Crystals of space group Cmmm, computed formation energy and maximum zone-centre phonon frequency without LO shift

For 10 crystals of space group Cmmm, the formation energy and maximum zone-centre phonon frequency without LO shift were calculated with MACE-MPA-0 using MACE 0.3.16. The results are collected in the following table. The mean atomic mass is not a product of the calculations. It is fixed by the chemical formula.

```
crystal      formation energy (eV/atom)  mean atomic mass (u)  max. phonon at Γ, no LO shift (cm⁻¹)
NbCo2Mo                         −0.0033                    77                                233.86
LaGaInNi                        −0.5279                    96                                205.34
Ba4MgZr5O15                     −3.2191                    51                                818.89
TaV                              0.0708                   116                                174.74
MnPt5                           −0.2584                   172                                198.68
CoCu2Pt                          0.0543                    95                                239.48
HfMo                             0.0604                   137                                150.46
MoSnS4                          −0.2711                    57                                331.32
BaSr2Ti3O9                      −3.2681                    40                                763.00
GeTeS4                           0.1287                    55                                284.07
```

Of the crystals in the table, Ba4MgZr5O15 has the highest maximum zone-centre phonon frequency without LO shift (818.89 cm⁻¹) and HfMo the lowest (150.46 cm⁻¹). Crystals with a higher maximum zone-centre phonon frequency without LO shift tend to have a lower mean atomic mass. Ba4MgZr5O15 and BaSr2Ti3O9 run against this tendency. Ba4MgZr5O15 has the higher maximum zone-centre phonon frequency without LO shift of the two (818.89 cm⁻¹ against 763.00 cm⁻¹), yet its mean atomic mass is higher (51 u against 40 u).